We calculated the minimum direct gaps of 14 crystals that contain silicon with r2SCAN+rVV10, using VASP, and the results are collected in the following table. The structures entering these calculations had been optimized with r2SCAN. The mean atomic mass is not a calculated quantity but follows directly from the chemical formula.

\begin{tabular}{lrrr}
\hline
crystal & structure & minimum direct gap (eV) & mean atomic mass (u) \\
\hline
SiO2 & I4\_1/amd & 7.9 & 20 \\
SiO2 & P3\_221 & 6.8 & 20 \\
SiO2 & Pbcn & 6.7 & 20 \\
SiO2 & C222\_1 & 6.2 & 20 \\
HfSiGeO6 & P2 & 5.1 & 42 \\
ZrHfSi2O8 & Cm & 5.0 & 38 \\
Si3GeO8 & Pmmm & 4.9 & 24 \\
SiGeSnO6 & P1 & 3.8 & 35 \\
AgSiBO4 & I-4 & 3.4 & 30 \\
SnSiO4 & P2\_12\_12 & 3.3 & 35 \\
Si3Ge & R3m & 1.4 & 39 \\
CdCu2SiSeS3 & Cm & 1.2 & 55 \\
Si5Ge3 & Pmm2 & 0.8 & 45 \\
SiSn & wurtzite & 0.4 & 73 \\
\hline
\end{tabular}

For most of the crystals, a higher mean atomic mass goes together with a smaller minimum direct gap. One departure from the trend involves HfSiGeO6 and AgSiBO4: HfSiGeO6 has the higher mean atomic mass of the two (42 u versus 30 u) but the larger minimum direct gap (5.1 eV versus 3.4 eV).